Calculated electron affinity, ionisation energy and band gap for films with (110) faces

Here are 7 films with (110) faces with their electron affinity, ionisation energy and band gap, calculated with PBEsol using CP2K 2026.2. The crystal structures were relaxed with HSE06 before these calculations.

```
crystal,crystal structure,film,electron affinity (eV),ionisation energy (eV),band gap (eV)
LaTaO4(110),Cmc2_1,11.4 Å,1.654,5.719,4.06
LaNbO4(110),C2/c,4.9 Å,2.570,6.858,4.29
La2SeNF(110),C2/m,11.4 Å,2.598,4.519,1.92
SrGeF6(110),Fm-3m,5.9 Å,2.905,8.375,5.47
Ba2Sn3O8(110),C2/m,17.1 Å,2.997,4.887,1.89
Ca2Ge3O8(110),C2/m,10.3 Å,3.661,6.686,3.02
Mg2V2O7(110),C2/m,10.1 Å,4.668,7.602,2.93
```

There is a tendency for a higher ionisation energy to come with a larger band gap. Mg2V2O7(110) and LaTaO4(110) go the other way. The ionisation energy is 7.602 eV for Mg2V2O7(110) and 5.719 eV for LaTaO4(110), so higher for Mg2V2O7(110), but the band gap of Mg2V2O7(110) is smaller, 2.93 eV against 4.06 eV.